### Calculated net spin moments per atom for crystals that contain niobium

I ran HSE06 calculations in the unnamed plane-wave code on 8 crystals that contain niobium, and the table below collects their net spin moments per atom. I used structures that had already been relaxed with PBE. The mean atomic mass is not a calculated result. It follows directly from the formula.

<table>
<tr><th>crystal</th><th>structure</th><th>net moment per atom (μB)</th><th>mean atomic mass (u)</th></tr>
<tr><td>NbRuO4</td><td>Cmmm</td><td>0.18</td><td>43</td></tr>
<tr><td>Ti2Nb3CrN6</td><td>Cm</td><td>0.15</td><td>43</td></tr>
<tr><td>NbRuO4</td><td>I-4m2</td><td>0.17</td><td>43</td></tr>
<tr><td>Nb3Cr2N5</td><td>C2/m</td><td>0.50</td><td>45</td></tr>
<tr><td>NbCrO4</td><td>Cmmm</td><td>0.50</td><td>35</td></tr>
<tr><td>TiNbMn2O6</td><td>R3</td><td>0.10</td><td>35</td></tr>
<tr><td>ZrNbCrN3</td><td>P3m1</td><td>0.00</td><td>46</td></tr>
<tr><td>Nb4CrN5</td><td>C2/m</td><td>0.23</td><td>49</td></tr>
</table>

I find no clear link between the net spin moment per atom and the mean atomic mass for these crystals.